Results for crystals of space group F222 that contain silicon: lattice parameter a, bulk modulus and lattice parameter b

The table lists the lattice parameter a, bulk modulus and lattice parameter b of 7 crystals of space group F222 that contain silicon, calculated with PET-OMat-S in UPET 0.3.1.

| crystal | a (Å) | bulk modulus (GPa) | b (Å) |
|---|---|---|---|
| ScNbSi4 | 4.9747 | 129.04 | 8.53 |
| HfNbSi4 | 4.9604 | 150.09 | 8.51 |
| NbMoSi2Ge2 | 4.8415 | 168.81 | 8.54 |
| VSiGe | 4.7411 | 154.03 | 8.25 |
| ZrNbSi4 | 4.9935 | 142.84 | 8.51 |
| TiNbSi4 | 4.8384 | 156.70 | 8.34 |
| ZrVSi4 | 4.8797 | 143.31 | 8.36 |

The bulk modulus mostly runs against the lattice parameter a. A crystal whose lattice parameter a is larger usually has a lower bulk modulus. NbMoSi2Ge2 goes against this tendency. Its lattice parameter a is larger than that of VSiGe (4.8415 Å against 4.7411 Å), yet its bulk modulus is higher (168.81 GPa against 154.03 GPa). The highest bulk modulus in the table belongs to NbMoSi2Ge2 (168.81 GPa), the lowest to ScNbSi4 (129.04 GPa). Replacing the element by the next one down its group changes the bulk modulus in both directions: TiNbSi4 156.70 GPa, ZrNbSi4 142.84 GPa, HfNbSi4 150.09 GPa.